The table below lists the density of states near the Fermi level and defect formation energy of 19 carbon interstitials in crystals that contain silicon, all calculated with PBEsol in VASP.

| crystal | crystal structure | defect | DOS within 0.4 eV of the Fermi level (states/eV per atom) | defect formation energy (eV) |
|---|---|---|---|---|
| Ti2SiGe | P-6m2 | C interstitial, cell of 37 atoms | 0.6 | 0.003 |
| Ta5Si3 | P6_3/mcm | C interstitial, cell of 33 atoms | 0.5 | -3.018 |
| La2Al3Si | P-6m2 | C interstitial, cell of 25 atoms | 0.5 | 1.122 |
| ScNbSi4 | I4/mmm | C interstitial, cell of 25 atoms | 0.5 | 1.170 |
| LaPt2Si2 | I4/mmm | C interstitial, cell of 26 atoms | 0.4 | 0.583 |
| MoSiC2 | P6_3mc | C interstitial, cell of 33 atoms | 0.4 | 2.314 |
| Ti3TaSi8 | Cm | C interstitial, cell of 25 atoms | 0.4 | 2.489 |
| NiSi | P2_13 | C interstitial, cell of 33 atoms | 0.3 | 3.380 |
| BaPtSi3 | I4mm | C interstitial, cell of 26 atoms | 0.3 | 1.651 |
| NiSi2 | I4/mcm | C interstitial, +0.8% biaxial strain in the (001) plane, cell of 25 atoms | 0.3 | 2.048 |
| HfTiSi4 | F222 | C interstitial, cell of 37 atoms | 0.3 | 1.869 |
| NiPdSi4 | R-3m | C interstitial, cell of 25 atoms | 0.3 | 2.602 |
| HfSi2 | Cmcm | C interstitial, cell of 31 atoms | 0.3 | 2.593 |
| PtSi | Pnma | C interstitial, cell of 33 atoms | 0.3 | 3.971 |
| TaW3Si8 | P4/mmm | C interstitial, cell of 25 atoms | 0.3 | 3.812 |
| Pt4Si3Ge | Pm | C interstitial, cell of 33 atoms | 0.2 | 3.278 |
| CoNiSi4 | P4/mmm | C interstitial, cell of 25 atoms | 0.2 | 4.159 |
| Si4GeC | P3m1 | C interstitial, cell of 25 atoms | 0.2 | 2.479 |
| Si4Ge3C | P-43m | C interstitial, cell of 33 atoms | 0.2 | 2.240 |

As a rule, though not always, a crystal with a higher defect formation energy has a lower density of states near the Fermi level. The trend does not hold for the C interstitial in NiSi and the C interstitial in Si4Ge3C. With 3.380 eV, the C interstitial in NiSi has the higher defect formation energy (against 2.240 eV for the C interstitial in Si4Ge3C), but its density of states near the Fermi level is higher: 0.3 states/eV per atom against 0.2 states/eV per atom. Another case of this kind is the C interstitial in PtSi compared with the C interstitial in Si4GeC. Although the defect formation energy of the C interstitial in PtSi (3.971 eV) is higher than that of the C interstitial in Si4GeC (2.479 eV), the density of states near the Fermi level of the C interstitial in PtSi (0.3 states/eV per atom) is higher than that of the C interstitial in Si4GeC (0.2 states/eV per atom). Of the crystals listed, the C interstitial in CoNiSi4 has the highest defect formation energy, 4.159 eV, and the C interstitial in Ta5Si3 the lowest, -3.018 eV. The C interstitial in Ti3TaSi8 and the C interstitial in Si4GeC have nearly the same defect formation energy (2.489 eV and 2.479 eV), but clearly different values of density of states near the Fermi level, 0.4 states/eV per atom and 0.2 states/eV per atom.

All defects are taken to be neutral. Their energies are given for atoms exchanged with the pure elements.